### Calculated outward shift of the neighbours, defect formation energy and gap between filled and empty levels, point defects in crystals that contain tungsten

For 12 point defects in crystals that contain tungsten, the outward shift of the neighbours, defect formation energy and gap between filled and empty levels were calculated with PBE+D3(BJ) in the unnamed plane-wave code and collected in the table below.

```json
[
  {"crystal": "W4SeS7", "crystal structure": "P3m1", "defect": "W vacancy (site 1 of 4), cell of 47 atoms", "mean outward shift of neighbours (Å)": 0.002, "defect formation energy (eV)": 6.359, "gap between filled and empty levels (eV)": 0.000},
  {"crystal": "WMo3Se6S2", "crystal structure": "Cm", "defect": "Mo vacancy (site 1 of 3), cell of 23 atoms", "mean outward shift of neighbours (Å)": -0.008, "defect formation energy (eV)": 5.421, "gap between filled and empty levels (eV)": 0.077},
  {"crystal": "WMo3SeS7", "crystal structure": "P3m1", "defect": "S-on-W antisite, cell of 48 atoms", "mean outward shift of neighbours (Å)": 0.018, "defect formation energy (eV)": 5.605, "gap between filled and empty levels (eV)": 0.195},
  {"crystal": "WS2", "crystal structure": "R3m", "defect": "S-on-W antisite, cell of 36 atoms", "mean outward shift of neighbours (Å)": 0.039, "defect formation energy (eV)": 7.158, "gap between filled and empty levels (eV)": 0.231},
  {"crystal": "WMo3Se4S4", "crystal structure": "Cm", "defect": "S vacancy (site 3 of 4), cell of 23 atoms", "mean outward shift of neighbours (Å)": -0.031, "defect formation energy (eV)": 3.440, "gap between filled and empty levels (eV)": 0.268},
  {"crystal": "WSeS", "crystal structure": "P3m1", "defect": "S vacancy (site 4 of 4), cell of 35 atoms", "mean outward shift of neighbours (Å)": -0.041, "defect formation energy (eV)": 3.640, "gap between filled and empty levels (eV)": 0.370},
  {"crystal": "WMoSe2S2", "crystal structure": "P3m1", "defect": "S-on-Se antisite (site 3 of 4), cell of 36 atoms", "mean outward shift of neighbours (Å)": -0.031, "defect formation energy (eV)": -0.649, "gap between filled and empty levels (eV)": 0.429},
  {"crystal": "W3MoS8", "crystal structure": "Imm2", "defect": "S vacancy (site 2 of 4), cell of 23 atoms", "mean outward shift of neighbours (Å)": -0.043, "defect formation energy (eV)": 3.481, "gap between filled and empty levels (eV)": 0.432},
  {"crystal": "W4Se5S3", "crystal structure": "Cm", "defect": "S vacancy (site 3 of 3), cell of 23 atoms", "mean outward shift of neighbours (Å)": -0.051, "defect formation energy (eV)": 3.729, "gap between filled and empty levels (eV)": 0.443},
  {"crystal": "WSe2", "crystal structure": "P6_3/mmc", "defect": "Se vacancy, cell of 23 atoms", "mean outward shift of neighbours (Å)": -0.077, "defect formation energy (eV)": 3.220, "gap between filled and empty levels (eV)": 0.530},
  {"crystal": "W2SeS3", "crystal structure": "P3m1", "defect": "S vacancy (site 1 of 3), cell of 23 atoms", "mean outward shift of neighbours (Å)": -0.050, "defect formation energy (eV)": 3.559, "gap between filled and empty levels (eV)": 0.578},
  {"crystal": "W2Mo2Se7S", "crystal structure": "Cm", "defect": "S-on-Se antisite (site 5 of 7), cell of 24 atoms", "mean outward shift of neighbours (Å)": -0.024, "defect formation energy (eV)": -0.509, "gap between filled and empty levels (eV)": 0.793}
]
```

The S-on-W antisite in WS2 came out with the largest outward shift of the neighbours (0.039 Å), while the Se vacancy in WSe2 had the smallest (-0.077 Å). A larger outward shift of the neighbours tended to go with a smaller gap between filled and empty levels in this table. The S-on-Se antisite in W2Mo2Se7S and the S vacancy in W3MoS8 did not fit this. The outward shift of the neighbours of the S-on-Se antisite in W2Mo2Se7S was larger (-0.024 Å against -0.043 Å), but its gap between filled and empty levels, 0.793 eV, was larger than the 0.432 eV of the S vacancy in W3MoS8. The defects were neutral, and their energies are for atoms exchanged with the pure elements.